### Table of band gap, lattice parameter a and minimum optical phonon frequency for crystals of space group P4_2/mnm that contain oxygen

The 13 crystals of space group P4_2/mnm that contain oxygen in the table come with their band gap, lattice parameter a and minimum optical phonon frequency. These are r2SCAN results from the unnamed code.

| crystal | band gap (eV) | a (Å) | min. optical phonon at Γ (cm⁻¹) |
|---|---|---|---|
| VO2 | 0.0 | 4.540 | −292.9 |
| NbO2 | 0.0 | 4.940 | 103.4 |
| TaO2 | 0.0 | 4.959 | 92.3 |
| WO2 | 0.0 | 4.964 | 133.3 |
| MoO2 | 0.0 | 4.635 | 160.2 |
| ZnO | 1.2 | 5.513 | 66.4 |
| Al2MoO6 | 1.2 | 4.487 | 89.9 |
| In2MoO6 | 1.3 | 4.815 | 62.8 |
| TiO2 | 2.2 | 4.597 | 77.8 |
| ZrO2 | 4.1 | 4.868 | 117.4 |
| MgO | 4.2 | 5.498 | 108.9 |
| HfO2 | 4.5 | 4.838 | 96.4 |
| BeO | 8.1 | 4.604 | 188.2 |

In these crystals, band gap and minimum optical phonon frequency do not appear to be related in any clear way.

A negative frequency in the table below is an imaginary one. Its presence tells us the structure cannot stay in this form.